The table lists the formation energy and net spin moment per atom of 11 crystals that contain lanthanum, calculated with PBE+U in VASP 6.6.1. One column is not a calculated result: the mean atomic mass, which is fixed by the formula.

\begin{tabular}{lrrrr}
\hline
crystal & structure & formation energy (eV/atom) & mean atomic mass (u) & net moment per atom (μB) \\
\hline
La3V2Sb3O14 & P1 & -2.73 & 50.4 & 0.00 \\
Na2La2Mn3O10 & I4/mmm & -2.47 & 38.2 & 0.53 \\
La3CrPbO8 & Cmcm & -3.04 & 61.8 & 0.08 \\
LaY3Mn4O12 & P-42m & -2.92 & 40.9 & 0.80 \\
La2MnFeO6 & P2\_1/c & -2.93 & 48.5 & 0.00 \\
Ba4La2Fe6O13 & Fmmm & -2.44 & 54.8 & 0.00 \\
LaMn5Co2O12 & C2/m & -2.08 & 36.2 & 1.20 \\
La2MnCdO6 & R-3 & -2.80 & 54.1 & 0.30 \\
La2CrNiO6 & R-3 & -2.85 & 48.5 & 0.00 \\
CaLaCoO4 & P2\_12\_12\_1 & -2.79 & 43.1 & 0.29 \\
La2GdCd2As6 & C2/m & -0.86 & 100.9 & 0.00 \\
\hline
\end{tabular}

Splitting the table, the 5 crystals that contain manganese give a mean net spin moment per atom of 0.57 μB and the remaining ones 0.06 μB. On the whole, the net spin moment per atom is smaller where the mean atomic mass is higher. Against this tendency, La3CrPbO8 has a higher mean atomic mass than La3V2Sb3O14 (61.8 u against 50.4 u) and still a larger net spin moment per atom (0.08 μB against 0.00 μB).

These results say nothing about whether every crystal listed can actually be made. Some are known only on paper.